The table below lists the substitution energy, gap between filled and empty levels and change in volume per atom of 9 selenium-doped crystals, which I calculated with PBEsol in the unnamed plane-wave code.

| crystal | crystal structure | defect | substitution energy (eV) | gap between filled and empty levels (eV) | change in volume (%) |
|---|---|---|---|---|---|
| Ag2HgGeTe3S | Cm | Se-doped, cell of 32 atoms | 0.10 | 0.0 | 0.9 |
| Zn2PN3 | Cmc2_1 | Se-doped, cell of 36 atoms | 3.92 | 0.0 | 4.7 |
| Y3BiO3 | C2/m | Se-doped, cell of 28 atoms | 3.61 | 0.2 | 4.2 |
| CsHClF | Ima2 | Se-doped, cell of 32 atoms | 3.21 | 0.5 | 0.0 |
| KClO3 | P2_1/m | Se-doped, cell of 40 atoms | -1.09 | 0.7 | 1.1 |
| MgTe | NiAs type | Se-doped, cell of 48 atoms | -0.62 | 0.9 | -0.9 |
| CuBS2 | I-42d | Se-doped, cell of 32 atoms | 0.69 | 1.6 | 1.2 |
| ScVO4 | I4_1/amd | Se-doped, cell of 36 atoms | 4.74 | 1.7 | 4.1 |
| Ca2SiO4 | I4/mmm | Se-doped, cell of 35 atoms | 7.50 | 3.8 | 8.4 |

The smallest change in volume per atom in this set is that of Se-doped MgTe (-0.9 %), and the largest is that of Se-doped Ca2SiO4 (8.4 %). In general, the change in volume per atom is larger where the substitution energy is higher, though not in every case. For Se-doped CsHClF and Se-doped KClO3, the trend is reversed: Se-doped CsHClF has the higher substitution energy of the two (3.21 eV and -1.09 eV), but the change in volume per atom of Se-doped CsHClF (0.0 %) is smaller than that of Se-doped KClO3 (1.1 %). The 4 crystals that contain oxygen have a mean change in volume per atom of 4.5 %, compared with 1.2 % for the others. I treat all defects as neutral, and the reference for exchanged atoms is the pure elements.